**Density of states near the Fermi level, density and mean nearest-neighbour distance of crystals of space group Pmm2 that contain platinum**

This table holds calculated density of states near the Fermi level, density and mean nearest-neighbour distance of 10 crystals of space group Pmm2 that contain platinum. Method: r2SCAN, program: VASP.

| crystal | DOS within 0.2 eV of the Fermi level (states/eV per atom) | density (g/cm³) | mean nearest-neighbour distance (Å) |
|---|---|---|---|
| Al4Ni2PtIr | 0.3 | 9.87 | 2.4953 |
| Cu4Ag3Pt | 0.2 | 11.30 | 2.6305 |
| Ni3Pd2PtRu2 | 1.5 | 12.52 | 2.5942 |
| NbPtIrMo5 | 1.1 | 12.66 | 2.5524 |
| PtRh2Mo | 1.0 | 14.22 | 2.6835 |
| AlPt2Mo | 0.5 | 14.23 | 2.6905 |
| AgPt2IrMo4 | 0.6 | 14.60 | 2.7404 |
| Ta5NbPtIr | 0.7 | 16.78 | 2.6418 |
| NbPtIrW | 0.7 | 17.73 | 2.7636 |
| CuPtW2 | 0.5 | 17.74 | 2.6808 |

The density is highest for CuPtW2, at 17.74 g/cm³, and lowest for Al4Ni2PtIr, at 9.87 g/cm³. Where the mean nearest-neighbour distance is larger, the density is usually higher too. Compare AgPt2IrMo4 and CuPtW2: the mean nearest-neighbour distance is larger for AgPt2IrMo4 (2.7404 Å, against 2.6808 Å), but the density is lower (14.60 g/cm³, against 17.74 g/cm³).